The gap between filled and empty levels and maximum atomic spin moment of 12 point defects in crystals that contain oxygen are given in the table. All of them were obtained from calculations with r2SCAN in the unnamed code. For the crystal structures, a relaxation with another method, LDA, was done first.

| crystal | crystal structure | defect | gap between filled and empty levels (eV) | max. spin moment of an atom (μB) |
|---|---|---|---|---|
| Ba3GeO5 | I4/mcm | Ba vacancy (8-fold site), cell of 35 atoms | 0.00 | 0.517 |
| La3LuO6 | Cm | La vacancy (site 3 of 3), cell of 29 atoms | 0.10 | 0.411 |
| ZrTiO4 | I-4m2 | Sc-doped, −1% biaxial strain in the (001) plane, cell of 30 atoms | 0.14 | 0.210 |
| HfMnO3 | R3c | Cu interstitial, cell of 41 atoms | 0.76 | 3.941 |
| Ta3NbO10 | Pm | Nb interstitial, cell of 29 atoms | 0.00 | 0.132 |
| Ti2NbVO8 | Cm | Zr-doped, cell of 36 atoms | 0.12 | 1.296 |
| BaSrTiSnO6 | Pmm2 | O vacancy (next to 1 Ti), cell of 29 atoms | 0.21 | 0.393 |
| SiO2 | P3_121 | H interstitial, cell of 28 atoms | 1.64 | 0.077 |
| YScAl2O6 | R3 | Ge-doped, cell of 40 atoms | 1.00 | 0.155 |
| BaTiO3 | Amm2 | Ti vacancy, +2.4% biaxial strain in the (001) plane, cell of 29 atoms | 0.00 | 0.395 |
| ZrGeO4 | F222 | N-doped, +1.5% biaxial strain in the (110) plane, cell of 30 atoms | 0.70 | 0.523 |
| ZrO2 | P4_2/nmc | N-doped, cell of 24 atoms | 0.78 | 0.564 |

If you sort the crystals by gap between filled and empty levels, the maximum atomic spin moment jumps around without any clear trend. Averaged over the 3 crystals that contain barium, the gap between filled and empty levels is 0.07 eV. For the remaining crystals the mean is 0.58 eV.